Below are PBE+D3(BJ) values of lattice parameter a and minimum direct gap for 6 crystals of space group R-3m that contain fluorine, obtained with SIESTA 5.4.2.

\begin{tabular}{lrr}
\hline
crystal & a (Å) & minimum direct gap (eV) \\
\hline
BaCaF4 & 4.1732 & 6.65 \\
CaPbF4 & 4.0667 & 4.94 \\
SrCaF4 & 4.0072 & 7.06 \\
LiInF4 & 3.8327 & 3.88 \\
LiGaF4 & 3.6687 & 4.60 \\
LiAlF4 & 3.5596 & 6.84 \\
\hline
\end{tabular}

The lattice parameter a is largest for BaCaF4, at 4.1732 Å, and smallest for LiAlF4, at 3.5596 Å. Sorting by lattice parameter a reveals no consistent pattern in the minimum direct gap.